**Band gap and electron affinity across a set of films that contain strontium**

Here we collect 13 films that contain strontium and list their band gap and electron affinity. All values were calculated with HSE06@PBE, using GPAW 26.7.0. Keep in mind that the structures were not relaxed with the same method: the relaxation was done with r2SCAN.

| crystal | crystal structure | film | band gap (eV) | electron affinity (eV) |
|---|---|---|---|---|
| SrF2(111) | fluorite | 13.2 Å | 8.4 | 1.06 |
| SrGaSiH(11-20) | P3m1 | 4.2 Å | 1.1 | 2.96 |
| SrC2(110) | I4/mmm | 11.6 Å | 3.0 | 2.55 |
| Sr2PdO3(001) | Immm | 19.1 Å | 2.0 | 2.08 |
| Sr2HfSiO6(110) | Fm-3m | 5.5 Å | 3.0 | 2.85 |
| SrMgSe2(110) | P4/mmm | 14.8 Å | 1.8 | 3.18 |
| SrWO4(001) | I4_1/a | 8.9 Å | 6.2 | 2.19 |
| SrCaTe2(110) | P4/mmm | 9.7 Å | 2.7 | 2.26 |
| SrCaOsH6(110) | F-43m | 7.8 Å | 2.9 | 1.94 |
| SrAgSF(100) | P4/nmm | 6.1 Å | 1.6 | 2.77 |
| Sr2SeS(110) | P4/mmm | 6.2 Å | 3.7 | 1.56 |
| SrS(110) | rock salt | 8.5 Å | 3.1 | 1.75 |
| SrCl2(100) | Pnnm | 16.5 Å | 6.3 | 2.15 |

Here electron affinity and band gap tend to go in opposite directions: where the electron affinity is larger, the band gap is mostly smaller. The tendency does not hold everywhere. Take SrC2(110) and Sr2PdO3(001): SrC2(110) has the larger electron affinity, 2.55 eV against 2.08 eV, but its band gap of 3.0 eV is larger than the 2.0 eV of Sr2PdO3(001). The same thing happens for SrWO4(001) and SrCaOsH6(110). Although SrWO4(001) has the larger electron affinity of the two (2.19 eV compared with 1.94 eV), its band gap (6.2 eV) is larger than that of SrCaOsH6(110) (2.9 eV). Of all the crystals listed, SrMgSe2(110) has the largest electron affinity (3.18 eV) and SrF2(111) the smallest (1.06 eV).